## Results: density of states near the Fermi level and work function of films with (010) faces

The table below lists the density of states near the Fermi level and work function of 10 films with (010) faces, as calculated with LDA in CP2K 2026.2. All structures were relaxed beforehand with r2SCAN, and these geometries were kept for the present calculations.

| crystal | crystal structure | film | DOS within 0.2 eV of the Fermi level (states/eV per atom) | work function (eV) |
|---|---|---|---|---|
| ZrNi(010) | Cmcm | 4.9 Å | 1.1 | 3.73 |
| TiAl2(010) | Pmmn | 5.6 Å | 1.0 | 4.01 |
| Ni3Ag2Sn2(010) | Cm | 4.0 Å | 0.9 | 4.70 |
| Ag3O4(010) | P2_1/c | 13.8 Å | 0.6 | 6.48 |
| NiSb2(010) | Pnnm | 9.4 Å | 0.5 | 4.71 |
| Al2GaInTe3Se(010) | Immm | 5.8 Å | 0.4 | 4.42 |
| SiSn2Pb(010) | P2_1/m | 8.9 Å | 0.4 | 4.66 |
| ScTi2N3(010) | Immm | 8.6 Å | 0.3 | 3.04 |
| CrB4(010) | Pnnm | 8.2 Å | 0.3 | 6.20 |
| Ti2CN(010) | Cmmm | 17.0 Å | 0.3 | 3.94 |

For the crystals listed here, the work function and the density of states near the Fermi level appear to be unrelated.